Table of gap between filled and empty levels and maximum shift of a host atom for point defects in crystals that contain barium

I calculated the gap between filled and empty levels and maximum shift of a host atom of 9 point defects in crystals that contain barium with PBE, using CP2K 2026.2, and collected the results in the table below.

| crystal | crystal structure | defect | gap between filled and empty levels (eV) | max. shift of a host atom (Å) |
|---|---|---|---|---|
| Ba2ScTaO6 | P4/mmm | Cu interstitial, cell of 31 atoms | 0.00 | 0.478 |
| BaZrO3 | Cmmm | O vacancy (site 1 of 2), +1.2% biaxial strain in the (110) plane, cell of 29 atoms | 0.02 | 0.059 |
| BaZr2PbO6 | Pmm2 | O vacancy (6-fold site), cell of 29 atoms | 0.20 | 0.376 |
| Ba3CaH8 | Pm-3m | Ca-on-Ba antisite, cell of 48 atoms | 0.52 | 0.197 |
| BaClF | P4/nmm | F vacancy, cell of 23 atoms | 0.54 | 0.028 |
| BaSr2Ti3O9 | P4/mmm | O interstitial, cell of 31 atoms | 1.31 | 0.476 |
| BaPbF6 | R-3m | Pb interstitial, +1.6% biaxial strain in the (0001) plane, cell of 25 atoms | 2.17 | 2.557 |
| Ba2ZrHfO6 | Fm-3m | Zr-on-Hf antisite, cell of 40 atoms | 3.20 | 0.019 |
| BaSrF4 | R-3m | Sr-on-Ba antisite, cell of 24 atoms | 6.25 | 0.092 |

The gap between filled and empty levels and the maximum shift of a host atom do not follow each other in any clear way here. Of all the crystals here, the Pb interstitial in BaPbF6 has the largest maximum shift of a host atom (2.557 Å) and the Zr-on-Hf antisite in Ba2ZrHfO6 the smallest maximum shift of a host atom (0.019 Å).